**Calculated density of states near the Fermi level and surface energy of films that contain tantalum**

For 10 films that contain tantalum, the density of states near the Fermi level and surface energy were calculated with PBE. The program used was Quantum ESPRESSO. The table below shows the results.

```
crystal,crystal structure,film,DOS within 0.2 eV of the Fermi level (states/eV per atom),surface energy (J/m²)
Ta2WMo2(010),Cm,4.5 Å,1.349,2.8
Ta2Co(101),I4/mcm,3.9 Å,1.302,2.8
TaNb2(001),Fmmm,7.0 Å,1.215,2.0
Ta2Nb2CN3(11-20),P3m1,7.5 Å,0.563,2.8
TaRuN(100),P4/nmm,7.6 Å,0.509,2.5
ZrTa4C5(010),Immm,4.5 Å,0.412,1.7
TaN(10-10),P-62m,12.1 Å,0.350,2.7
TiTaC2(110),P4/mmm,11.0 Å,0.313,1.6
Ta3NbC4(110),P4/mmm,4.5 Å,0.308,1.7
Ta2NbO6(10-10),P-3m1,12.6 Å,0.293,0.3
```

As a rule of thumb for this table, the higher the surface energy, the higher the density of states near the Fermi level. Not every pair of crystals follows it. TaN(10-10) and TaNb2(001) do not follow this tendency. TaN(10-10) has the higher surface energy (2.7 J/m² against 2.0 J/m²), but its density of states near the Fermi level is lower (0.350 states/eV per atom against 1.215 states/eV per atom). The 4 crystals that contain carbon have a mean density of states near the Fermi level of 0.399 states/eV per atom. The mean for the other crystals is 0.836 states/eV per atom.